Using Quantum ESPRESSO with PBEsol, we computed the band gaps of 12 crystals that contain yttrium. The table summarizes the results. All crystal structures used here come from an earlier relaxation with PBE. Mean atomic masses come from the chemical formulas, not from the calculations.

| crystal | band gap (eV) | mean atomic mass (u) |
|---|---|---|
| Y2Sc9GaN12 (C2/m) | 0.146 | 34.2 |
| Ba2YTaO6 (Fm-3m) | 3.355 | 64.1 |
| CsY2AsC (P4mm) | 0.377 | 79.5 |
| LaY2NbO7 (Cmcm) | 2.987 | 47.4 |
| Y2Sc2Al3N7 (R-3m) | 0.286 | 31.9 |
| YZr2Al3Ni3 (Ima2) | 0.000 | 58.7 |
| LaYAl2O6 (R32) | 4.527 | 37.8 |
| YCoO3 (Pnma) | 0.191 | 39.2 |
| YScInN3 (Cmmm) | 0.587 | 48.5 |
| YNi2B2C (I4/mmm) | 0.000 | 40.0 |
| YMn2Ge2C (P4/mmm) | 0.000 | 59.3 |
| Rb2YAuCl6 (Fm-3m) | 1.930 | 67.0 |

The 4 crystals that contain oxygen have a mean band gap of 2.765 eV, the others 0.416 eV. No clear link between mean atomic mass and band gap appears in these data.